### The work function and net spin moment per atom of films that contain manganese

Using SIESTA 5.4.2 at the vdW-DF2 level, we calculated the work function and net spin moment per atom of 7 films that contain manganese. The table summarizes the results. The structures used here were obtained from an earlier relaxation with PBEsol.

| crystal | crystal structure | film | work function (eV) | net moment per atom (μB) |
|---|---|---|---|---|
| NbMnIr2(101) | – | 9 Å, Mn at the surface | 4.3 | 0.825 |
| MnCo2Si(110) | Heusler | 7.9 Å | 4.7 | 1.126 |
| MnSb(10-10) | NiAs type | 10.3 Å | 4.6 | 1.585 |
| MnFe2NiPt2(110) | P4/mmm | 7.6 Å | 4.7 | 1.854 |
| Mn2SeS(11-20) | P3m1 | 6.0 Å | 5.2 | 2.164 |
| MnNi(110) | CsCl type | 6.1 Å | 4.4 | 2.171 |
| Mn2CoPd(110) | P4/mmm | 8.3 Å | 4.5 | 2.283 |

The net spin moment per atom and the work function show no clear relation in this table. With 2.283 μB, Mn2CoPd(110) shows the largest net spin moment per atom. NbMnIr2(101) shows the smallest, with 0.825 μB.